The table gives calculated values of the electron affinity, energy above the bulk and minimum direct gap for 9 sheets that contain sulfur. The calculations were done in the unnamed code with PBE+D3(BJ).

<table>
<tr><th>crystal</th><th>form</th><th>electron affinity (eV)</th><th>energy above the bulk (J/m²)</th><th>minimum direct gap (eV)</th></tr>
<tr><td>PtS2</td><td>single layer</td><td>4.537</td><td>0.58</td><td>1.919</td></tr>
<tr><td>HgSO4</td><td>2 layers</td><td>5.262</td><td>0.60</td><td>2.044</td></tr>
<tr><td>GaS</td><td>4 layers</td><td>3.969</td><td>0.30</td><td>1.849</td></tr>
<tr><td>ZrSnS4</td><td>single layer</td><td>6.254</td><td>0.35</td><td>0.902</td></tr>
<tr><td>Li3AlGa2S6</td><td>3 layers</td><td>4.619</td><td>0.36</td><td>2.231</td></tr>
<tr><td>W2Se3S</td><td>single layer</td><td>3.510</td><td>0.56</td><td>1.666</td></tr>
<tr><td>HfSeS</td><td>4 layers</td><td>5.098</td><td>0.45</td><td>1.523</td></tr>
<tr><td>ZrHfS4</td><td>3 layers</td><td>5.338</td><td>0.42</td><td>1.001</td></tr>
<tr><td>Au2SO4</td><td>single layer</td><td>4.146</td><td>0.31</td><td>2.086</td></tr>
</table>

HgSO4 has the highest energy above the bulk in the table (0.60 J/m²), while the lowest energy above the bulk belongs to GaS (0.30 J/m²). No clear tendency links the energy above the bulk to the electron affinity in these results.